For 19 crystals that contain nickel, the table gives the Fermi velocity and density as calculated with r2SCAN in VASP.

```
crystal                mean Fermi velocity (×10⁵ m/s)  density (g/cm³)
Al2Ni (Immm)                                      7.5              4.8
NiGe2 (fluorite)                                  8.3              7.4
AlGaNi2 (Heusler)                                 7.4              7.5
ZnNiSn2 (P-3m1)                                   9.1              7.9
ZnNiSb (half-Heusler)                             8.9              8.0
NiCu2Sn (P-6m2)                                   5.9              8.0
MgNiBi (half-Heusler)                             6.9              8.1
FeNi (R-3m)                                       3.7              8.5
FeNi3 (Fm-3m)                                     2.6              8.8
InNi2Ge (Heusler)                                 6.7              9.1
Co2NiCu (Pmm2)                                    3.2              9.1
NiSn (CsCl type)                                  6.2              9.3
NiCu (C2/m)                                       2.4              9.3
HfAlNi2 (Heusler)                                 4.0              9.8
NiMo (Pmma)                                       3.4              9.9
ZnNiPd2 (P4/mmm)                                  3.2             10.4
AlNiCuIr (Pmmm)                                   3.9             11.5
Ni2WSn (Heusler)                                  2.9             12.5
NiPt (R-3m)                                       5.4             15.7
```

The highest Fermi velocity belongs to ZnNiSn2, with 9.1 ×10⁵ m/s. At the other end, the Fermi velocity of NiCu is lowest, with 2.4 ×10⁵ m/s. The data show a broad trend in which the density is lower where the Fermi velocity is higher.

NiPt departs from this trend: its Fermi velocity is higher than that of FeNi3 (5.4 ×10⁵ m/s against 2.6 ×10⁵ m/s), yet its density is higher (15.7 g/cm³ against 8.8 g/cm³). Averaged over the 3 crystals that contain zinc, the Fermi velocity is 7.1 ×10⁵ m/s, compared with 5.0 ×10⁵ m/s for the rest.